Table of minimum optical phonon frequency, elastic constant C12 and elastic constant C11 for crystals that contain oxygen

For 12 crystals that contain oxygen I give here the minimum optical phonon frequency, elastic constant C12 and elastic constant C11. The values come from my own calculations with MACE-MPA-0, run in MACE 0.3.16.

| crystal | structure | min. optical phonon at Γ (cm⁻¹) | C12 (GPa) | C11 (GPa) |
|---|---|---|---|---|
| MgMnCdO3 | P3m1 | 33 | 69.3 | 116.44 |
| Ba4SrO5 | I4/m | 42 | 41.2 | 116.43 |
| Cs2K3AgTeO2 | P-4m2 | 35 | 9.5 | 34.82 |
| Ba2TaAsO6 | P4/mmm | -407 | 74.3 | 236.78 |
| AlInCu2O4 | R-3m | 50 | 82.1 | 172.84 |
| CdSnO3 | R3m | 93 | 157.2 | 128.26 |
| MgZnO2 | P3m1 | 128 | 106.6 | 194.38 |
| GaCuO2 | P-6m2 | 92 | 144.8 | 148.92 |
| Lu2O3 | P-3m1 | 96 | 157.4 | 283.39 |
| Sr2TiMnO6 | P4/mmm | 10 | 83.4 | 270.93 |
| Hf2ZnCdO6 | R3 | 99 | 136.0 | 259.09 |
| NbAlCO | P3m1 | 81 | 117.1 | 186.99 |

No crystal here exceeds the elastic constant C12 of Lu2O3, which is 157.4 GPa, and none falls below that of Cs2K3AgTeO2, which is 9.5 GPa. Where one crystal has a higher minimum optical phonon frequency than another, its elastic constant C12 is usually higher too. The tendency does not hold for Ba4SrO5 and Sr2TiMnO6: with 42 cm⁻¹ the minimum optical phonon frequency of Ba4SrO5 is higher than the 10 cm⁻¹ of Sr2TiMnO6, while the elastic constant C12 of Ba4SrO5, 41.2 GPa, is lower than that of Sr2TiMnO6, 83.4 GPa. Where the table gives a phonon frequency below zero, I mean an imaginary frequency by it, and I read it as a sign that the structure is not stable in this form.